# Computed values for crystals with the rock-salt structure: lattice parameter a and density

These are my RPBE results from GPAW for 9 crystals with the rock-salt structure, listing the lattice parameter a and density of each.

| crystal | a (Å) | density (g/cm³) |
|---|---|---|
| AlP | 5.10 | 2.90 |
| VN | 4.16 | 6.01 |
| GaP | 5.21 | 4.72 |
| PbTe | 6.64 | 7.60 |
| ZrC | 4.73 | 6.50 |
| YBi | 6.39 | 7.59 |
| PbSe | 6.29 | 7.65 |
| LaBi | 6.73 | 7.59 |
| ScBi | 6.09 | 7.48 |

PbSe has the highest density in the table at 7.65 g/cm³, and AlP has the lowest density at 2.90 g/cm³. I see a tendency for a higher density to come with a larger lattice parameter a, with a few entries that don't follow it. I'd point to PbSe and LaBi as one exception. The density is 7.65 g/cm³ for PbSe and 7.59 g/cm³ for LaBi, while the lattice parameter a is 6.29 Å for PbSe and 6.73 Å for LaBi, so the lattice parameter a of PbSe is smaller despite its higher density. Taking only the 3 crystals that contain bismuth, the average density is 7.55 g/cm³. The remaining crystals average 5.90 g/cm³.